Calculated density of states near the Fermi level, lattice parameter a and lattice parameter b of crystals of space group Fmm2 that contain silicon

For 6 crystals of space group Fmm2 that contain silicon, the density of states near the Fermi level, lattice parameter a and lattice parameter b were calculated with rev-vdW-DF2, using CP2K. The table collects the results.

```
crystal,DOS within 0.2 eV of the Fermi level (states/eV per atom),a (Å),b (Å)
TaNbWSi6,0.261,4.63,8.092
W2MoSi4Ge2,0.138,4.63,8.027
NbWMoSi6,0.284,4.60,7.986
TiWMoSi6,0.328,4.58,7.956
NbVWSi6,0.322,4.57,7.976
VWMoSi6,0.336,4.53,7.864
```

In general, the lattice parameter a is smaller where the density of states near the Fermi level is higher, though not in every case. TiWMoSi6 and NbVWSi6 go against the tendency. With 0.328 states/eV per atom against 0.322 states/eV per atom, the density of states near the Fermi level of TiWMoSi6 is higher, while its lattice parameter a, 4.58 Å, is larger than that of NbVWSi6, 4.57 Å.